## Computed density and volume per atom of crystals that contain oxygen

For 12 crystals that contain oxygen, the table gives the density and volume per atom. These values come from calculations with PBE, carried out in VASP 6.6.1. The mean atomic mass in the table is taken from the formula rather than from the calculations.

| crystal | structure | mean atomic mass (u) | density (g/cm³) | volume per atom (Å³) |
|---|---|---|---|---|
| Hg2O | Pmmm | 139.1 | 12.6 | 18.4 |
| MgHf2O | P6/mmm | 99.3 | 7.7 | 21.3 |
| Sn2TeO3 | Amm2 | 68.8 | 6.6 | 17.4 |
| Au3ClO | Pm-3m | 128.5 | 11.3 | 18.9 |
| Ca3O | I4/mmm | 34.1 | 2.1 | 27.5 |
| Ta2SiO3 | P6/mmm | 73.0 | 6.9 | 17.6 |
| AlO2 | P-4n2 | 19.7 | 3.0 | 11.0 |
| LiNbO3 | R-3c | 29.6 | 4.5 | 10.8 |
| SrZr2O3 | P6/mmm | 53.0 | 6.3 | 13.9 |
| B3O4 | I-43d | 13.8 | 3.5 | 6.6 |
| Sr4AlO5 | P3m1 | 45.7 | 4.5 | 17.0 |
| Pb3O | Fm-3m | 159.4 | 10.8 | 24.6 |

The largest volume per atom in the table belongs to Ca3O, at 27.5 Å³, and the smallest to B3O4, at 6.6 Å³. As a rule, though not a strict one, the crystals with a higher mean atomic mass are also those with a larger volume per atom. Hg2O does not fit this tendency: its mean atomic mass is higher than that of Ca3O (139.1 u against 34.1 u), yet its volume per atom is smaller (18.4 Å³ against 27.5 Å³).